## Table of mean nearest-neighbour distance, band gap and density for crystals that contain zirconium

I ran r2SCAN+rVV10 calculations in VASP 6.6.1 for 14 crystals that contain zirconium, and the table gives the mean nearest-neighbour distance, band gap and density that came out of them.

| crystal | mean nearest-neighbour distance (Å) | band gap (eV) | density (g/cm³) |
|---|---|---|---|
| ZrO2 (P2_1/c) | 2.089 | 4.1 | 5.83 |
| Zr2HfTiO8 (I-42m) | 1.982 | 3.8 | 6.82 |
| Mg4ZrN4 (P-43m) | 2.095 | 3.1 | 3.45 |
| ZrS2 (P6_3mc) | 2.566 | 1.3 | 3.72 |
| Zr2SN2 (P-3m1) | 2.271 | 0.9 | 5.55 |
| Zr2Se3S (Cm) | 2.628 | 0.7 | 4.99 |
| ZrHfSe4 (P2/m) | 2.671 | 0.7 | 6.37 |
| ZrPtSe2S2 (P-3m1) | 2.539 | 0.4 | 6.26 |
| ZrHf3Te2Se6 (Pm) | 2.702 | 0.2 | 6.94 |
| LuZr (WC type) | 3.255 | 0.0 | 8.67 |
| ZrAl3 (Cu3Au type) | 2.883 | 0.0 | 4.22 |
| ZrWTe4 (P2/m) | 2.784 | 0.0 | 7.86 |
| ZrAu2 (I4/mmm) | 2.903 | 0.0 | 14.46 |
| ZrTiC2 (P4/mmm) | 2.262 | 0.0 | 5.80 |

Crystals with a larger mean nearest-neighbour distance mostly have a smaller band gap. ZrHfSe4 and ZrTiC2 go against this: with 2.671 Å against 2.262 Å, ZrHfSe4 has the larger mean nearest-neighbour distance, while its band gap (0.7 eV) is larger than that of ZrTiC2 (0.0 eV). These calculations cannot tell us whether every one of these crystals can actually be made. Some are known only on paper.